The 8 point defects in crystals that contain carbon in the table below are compared by their substitution energy, change in volume per atom and distance to the site's neighbours, which were computed with MACE at the MACE-MPA-0 level.

| crystal | crystal structure | defect | substitution energy (eV) | change in volume (%) | mean distance to neighbours (Å) |
|---|---|---|---|---|---|
| TaNbC2 | P-6m2 | Ru-doped, cell of 36 atoms | 2.692 | -0.9 | 2.1345 |
| NbSi5C6 | P3m1 | P-doped, cell of 48 atoms | 1.997 | 2.3 | 2.1562 |
| SiC | P6_3mc | B-doped, −1% biaxial strain in the (0001) plane, cell of 32 atoms | 1.791 | 0.4 | 1.9090 |
| Ni3C | R-3c | Au-doped, cell of 32 atoms | 1.603 | 2.5 | 2.1157 |
| Zr3CN | R3c | S-doped, cell of 30 atoms | 0.850 | 2.5 | 2.4739 |
| Ta2GaC | P6_3/mmc | B-doped, cell of 32 atoms | 0.151 | 0.6 | 2.2245 |
| Hf2SnC | P6_3/mmc | O-doped, cell of 32 atoms | -2.315 | -0.2 | 2.3316 |
| Ti8C5 | R-3m | O-doped, cell of 52 atoms | -3.928 | -0.2 | 2.1907 |

The crystals Ru-doped TaNbC2 and P-doped NbSi5C6 show that a similar distance to the site's neighbours does not mean a similar change in volume per atom, since their distance to the site's neighbours values are 2.1345 Å and 2.1562 Å but their change in volume per atom values are -0.9 % and 2.3 %. For these crystals, the distance to the site's neighbours and the change in volume per atom vary without any clear connection to each other.